Maximum zone-centre phonon frequency without LO shift, mean nearest-neighbour distance and minimum optical phonon frequency of crystals of three elements

The table lists maximum zone-centre phonon frequency without LO shift, mean nearest-neighbour distance and minimum optical phonon frequency for 10 crystals of three elements, calculated with r2SCAN in VASP.

| crystal | structure | max. phonon at Γ, no LO shift (cm⁻¹) | mean nearest-neighbour distance (Å) | min. optical phonon at Γ (cm⁻¹) |
|---|---|---|---|---|
| Ni2CN | P4/mmm | 318.51 | 2.012 | -388.82 |
| Hg5Te3Se2 | I-4m2 | 152.27 | 2.762 | 12.88 |
| GaAuTe2 | I-42d | 202.16 | 2.675 | 20.91 |
| SnPb3Te4 | R3m | 79.04 | 3.136 | 24.93 |
| SrAlSn | P6_3/mmc | 290.64 | 2.949 | 41.37 |
| HfSiO4 | F-43m | 1095.23 | 1.670 | 47.62 |
| LaAuPb | P6_3mc | 137.92 | 3.000 | 52.79 |
| SrAuO2 | P4/mmm | 549.27 | 2.265 | 68.99 |
| ScNi3B2 | P6/mmm | 618.81 | 2.193 | 152.29 |
| MoSiC2 | P-4m2 | 707.64 | 1.940 | 213.55 |

The mean nearest-neighbour distance ranges from 1.670 Å for HfSiO4 to 3.136 Å for SnPb3Te4. The maximum zone-centre phonon frequency without LO shift and the mean nearest-neighbour distance largely run against each other: a higher maximum zone-centre phonon frequency without LO shift usually comes with a smaller mean nearest-neighbour distance. Against this tendency, SrAlSn has a higher maximum zone-centre phonon frequency without LO shift than Hg5Te3Se2 (290.64 cm⁻¹ against 152.27 cm⁻¹) and still a larger mean nearest-neighbour distance (2.949 Å against 2.762 Å). Frequencies listed as negative are imaginary, which shows that the structure is not stable in this form.